Calculated mean nearest-neighbour distance, bulk modulus, longitudinal speed of sound and Poisson's ratio for crystals that contain yttrium

This table collects calculated mean nearest-neighbour distance, bulk modulus, longitudinal speed of sound and Poisson's ratio for 16 crystals that contain yttrium, obtained with PET-OMat-S in UPET.

\begin{tabular}{lrrrr}
\hline
crystal & mean nearest-neighbour distance (Å) & bulk modulus (GPa) & longitudinal speed of sound (km/s) & Poisson's ratio \\
\hline
YSb (rock salt) & 3.104 & 59.10 & 4.15 & 0.2749 \\
ErYCdAg (F-43m) & 3.185 & 60.34 & 3.46 & 0.3111 \\
YCdGe (P6\_3/mmc) & 2.882 & 64.60 & 3.91 & 0.3062 \\
Y3Sc3FeSbP (Pm) & 2.810 & 65.31 & 4.79 & 0.2660 \\
YMgAuSn (F-43m) & 3.099 & 66.27 & 3.32 & 0.3975 \\
CeYZn2Cu2P4 (Pm) & 2.483 & 84.30 & 4.96 & 0.2970 \\
LuY3Ni4Sb4 (P-43m) & 2.731 & 92.97 & 4.77 & 0.2339 \\
Y3VO6 (P-62m) & 2.074 & 106.80 & 6.02 & 0.3801 \\
YSc4B2N7 (Cm) & 1.874 & 117.41 & 7.30 & 0.2671 \\
YRu3Sn2 (P6/mmm) & 2.776 & 138.36 & 4.94 & 0.3154 \\
YGa9In2N12 (P1) & 1.986 & 146.06 & 6.49 & 0.2728 \\
YScIn2N4 (C2) & 2.319 & 158.79 & 6.54 & 0.2536 \\
Y3Sc2InN6 (P2/m) & 2.332 & 160.36 & 7.30 & 0.2250 \\
Y2Sc3In3N8 (Pm) & 2.308 & 162.77 & 6.99 & 0.2362 \\
YScGaN3 (P3m1) & 2.265 & 174.14 & 6.59 & 0.3602 \\
YRe2GeC (Cmcm) & 2.223 & 190.13 & 4.97 & 0.3499 \\
\hline
\end{tabular}

The bulk modulus ranges from 59.10 GPa for YSb to 190.13 GPa for YRe2GeC. As a tendency, the bulk modulus increases with the longitudinal speed of sound, so crystals with a higher longitudinal speed of sound mostly show a higher bulk modulus. Compared with YRe2GeC, YSc4B2N7 has a higher longitudinal speed of sound (7.30 km/s against 4.97 km/s) but a lower bulk modulus (117.41 GPa against 190.13 GPa), which runs against the trend. For the 6 crystals that contain nitrogen, the mean bulk modulus comes to 153.25 GPa. The remaining crystals have a mean of 92.82 GPa. Although CeYZn2Cu2P4 and YRu3Sn2 are close in longitudinal speed of sound (4.96 km/s against 4.94 km/s), their bulk moduli are clearly apart: 84.30 GPa for CeYZn2Cu2P4 and 138.36 GPa for YRu3Sn2.